**Formation energy and effective electron mass of crystals of three elements from calculation**

For 12 crystals of three elements I calculated the formation energy and effective electron mass with PBEsol, running the calculations in GPAW 26.7.0. The results are in the table that follows. The column for mean atomic mass needs no calculation. It follows from the formula of each crystal.

```
crystal            formation energy (eV/atom)  electron mass (mₑ)  mean atomic mass (u)
RbAgO (P4/nmm)                         −0.229                0.65                  69.8
Al2SbAs (Pmm2)                         −0.253                0.22                  62.7
AlIn2As3 (C222_1)                      −0.277                0.03                  80.2
Cd5Te4Se (R3m)                         −0.407                0.05                 115.1
MgCdSe2 (P3m1)                         −0.889                0.12                  73.7
ScInN2 (Pmm2)                          −0.913                0.31                  46.9
Na5InSe4 (P2_1/m)                      −0.971                0.20                  54.6
SrSnS3 (Pnma)                          −1.180                0.66                  60.5
Hf3Si3N8 (C2)                          −1.248                0.62                  52.3
YCuSe2 (P2_1/c)                        −1.258                0.22                  77.6
TiGeO4 (Pmn2_1)                        −2.425                0.63                  30.7
TiSiO4 (I4_1md)                        −2.833                1.86                  23.3
```

On the whole, the effective electron mass is smaller where the mean atomic mass is higher, though not in every case. The tendency does not hold for RbAgO and ScInN2. The mean atomic mass of RbAgO is 69.8 u and that of ScInN2 is 46.9 u, but the effective electron mass of RbAgO, 0.65 mₑ, is larger than the 0.31 mₑ of ScInN2. I find the largest effective electron mass for TiSiO4, 1.86 mₑ, and the smallest for AlIn2As3, 0.03 mₑ. Averaged over the 3 crystals that contain oxygen, the effective electron mass is 1.05 mₑ, compared with 0.27 mₑ for the remaining crystals.